### The volume per atom and Fermi velocity of crystals of three elements

Using PBE calculations run in VASP 6.6.1, the volume per atom and Fermi velocity were determined for 16 crystals of three elements. The results are shown below.

```
crystal     structure  volume per atom (Å³)  mean Fermi velocity (×10⁵ m/s)
ZnFeO2         P4/mmm                10.470                             3.9
BSbP2            P3m1                19.597                             4.3
TiCuS2          P-3m1                15.361                             3.2
NaTiS2           R-3m                18.422                             2.5
K2InTl          F-43m                34.576                             5.5
TiPtSi2        P4/mmm                14.342                             4.3
Cd2SbI           R-3m                30.995                             6.9
YbPdBi   half-Heusler                25.621                             4.3
AlNiCu2          Cmmm                12.264                             4.7
Ta2SiC           R-3m                14.171                             5.1
Fe2NiPt          Pmmm                12.712                             4.1
TiTaN2           R-3m                10.223                             7.9
CuAgO    half-Heusler                13.903                             1.2
NiCuPt   half-Heusler                14.961                             1.8
InAg2Au       Heusler                19.025                            12.8
HfNbSi2          R-3m                18.084                             3.9
```

Of the crystals listed, InAg2Au has the highest Fermi velocity (12.8 ×10⁵ m/s), while the lowest Fermi velocity belongs to CuAgO (1.2 ×10⁵ m/s). Here the Fermi velocity varies without any evident dependence on the volume per atom. Taking the 4 crystals that contain copper as one group, their mean Fermi velocity comes to 2.7 ×10⁵ m/s, against 5.5 ×10⁵ m/s for all other crystals in the table.